# The effective hole mass, shear modulus and mean nearest-neighbour distance of crystals that contain silicon

We computed the effective hole mass, shear modulus and mean nearest-neighbour distance of 6 crystals that contain silicon at the PBE level in CP2K 2026.2, and the table gathers the values. Unlike the calculated values, the mean atomic mass comes from the formula rather than from the calculations.

| crystal | structure | hole mass (mₑ) | shear modulus (GPa) | mean nearest-neighbour distance (Å) | mean atomic mass (u) |
|---|---|---|---|---|---|
| YTaSi2O8 | I-4m2 | 2.4 | 94.4 | 1.7307 | 37.83 |
| Si2N2O | Cmc2_1 | 2.3 | 92.3 | 1.6721 | 20.04 |
| SiO2 | P4_12_12 | 2.0 | 42.5 | 1.6266 | 20.03 |
| ZrSi2GeO8 | P2/m | 1.7 | 137.4 | 1.8494 | 29.00 |
| TiSi2C3 | I-4m2 | 0.7 | 88.4 | 1.9253 | 23.34 |
| GeSiC2 | P-4m2 | 0.4 | 167.5 | 1.9268 | 31.18 |

Crystals with a higher shear modulus mostly show a higher mean atomic mass too, although not every pair need follow this. One exception is given by Si2N2O and TiSi2C3: the shear modulus is higher for Si2N2O (92.3 GPa) than for TiSi2C3 (88.4 GPa), while the mean atomic mass is lower for Si2N2O (20.04 u) than for TiSi2C3 (23.34 u).